Computed defect formation energy, maximum shift of a host atom and outward shift of the neighbours across point defects in crystals that contain nitrogen

Here are 18 point defects in crystals that contain nitrogen with their defect formation energy, maximum shift of a host atom and outward shift of the neighbours, all calculated with PBEsol in VASP.

\begin{tabular}{lrrrrr}
\hline
crystal & crystal structure & defect & defect formation energy (eV) & max. shift of a host atom (Å) & mean outward shift of neighbours (Å) \\
\hline
YGaN2 & P-4m2 & Ga vacancy, cell of 31 atoms & 5.883 & 0.617 & 0.61 \\
Ge2SnN4 & Imma & Ge vacancy (6-fold site), cell of 27 atoms & 5.378 & 0.781 & 0.46 \\
Al2Ga3InN6 & Cm & Al vacancy (site 1 of 2), cell of 35 atoms & 9.131 & 0.345 & 0.30 \\
Ti3N2O3 & Cmcm & O vacancy (3-fold site), cell of 47 atoms & 4.950 & 0.322 & 0.25 \\
GaInN2 & P3m1 & Ga vacancy (site 1 of 2), cell of 31 atoms & 6.727 & 0.264 & 0.25 \\
GaAl3N4 & P3m1 & Ga vacancy, +3\% biaxial strain in the (0001) plane, cell of 31 atoms & 7.471 & 0.198 & 0.20 \\
Li2SnN2 & P-3m1 & Li-on-Sn antisite, cell of 30 atoms & 3.373 & 0.183 & 0.11 \\
ScAlN2 & R-3m & N-on-Al antisite, cell of 28 atoms & 8.260 & 0.231 & 0.11 \\
HfTi2CN2 & Imm2 & N vacancy (site 2 of 2), cell of 29 atoms & 2.907 & 0.101 & 0.08 \\
Zr2HfN3 & I4/mmm & Zr vacancy, cell of 29 atoms & 2.890 & 0.119 & 0.07 \\
HfTi4N5 & C2/m & N vacancy (next to 2 Hf and 4 Ti), cell of 29 atoms & 3.160 & 0.105 & 0.07 \\
Zr3HfN4 & C2/m & N vacancy (next to 1 Hf and 5 Zr), cell of 31 atoms & 3.522 & 0.078 & 0.06 \\
HfTaNb2N4 & P3m1 & Nb vacancy (site 2 of 2), cell of 31 atoms & 3.025 & 0.077 & 0.06 \\
TiMoN2 & P3m1 & N vacancy (site 2 of 4), cell of 31 atoms & 2.227 & 0.051 & 0.02 \\
Zr3HfCN3 & R3m & Hf-on-Zr antisite (site 3 of 3), cell of 32 atoms & -0.117 & 0.027 & -0.02 \\
Sc3InN4 & I4/mmm & Sc-on-In antisite, cell of 32 atoms & -4.809 & 0.060 & -0.06 \\
Ba2H3NO6 & P-62m & O vacancy (3-fold site), cell of 23 atoms & 1.535 & 0.191 & -0.07 \\
Cu4HN & P-42m & H vacancy, +1.2\% biaxial strain in the (001) plane, cell of 23 atoms & 0.186 & 0.130 & -0.13 \\
\hline
\end{tabular}

The defect formation energy and the outward shift of the neighbours mostly go together. A higher defect formation energy usually comes with a larger outward shift of the neighbours. The N-on-Al antisite in ScAlN2 and the Ge vacancy in Ge2SnN4 go against this: the N-on-Al antisite in ScAlN2 has the higher defect formation energy (8.260 eV against 5.378 eV), yet its outward shift of the neighbours is smaller, 0.11 Å against 0.46 Å. One more counterexample involves the N vacancy in HfTi2CN2 and the N vacancy in Zr3HfN4. For the N vacancy in HfTi2CN2 the defect formation energy is 2.907 eV, and for the N vacancy in Zr3HfN4 it is 3.522 eV, so the N vacancy in Zr3HfN4 has the higher defect formation energy, but the outward shift of the neighbours of the N vacancy in Zr3HfN4 (0.06 Å) is smaller than that of the N vacancy in HfTi2CN2 (0.08 Å). Averaged over the crystals that contain gallium, 4 in all, the outward shift of the neighbours is 0.34 Å. For the rest it is 0.07 Å. The outward shift of the neighbours is largest for the Ga vacancy in YGaN2, at 0.61 Å, and smallest for the H vacancy in Cu4HN, at -0.13 Å.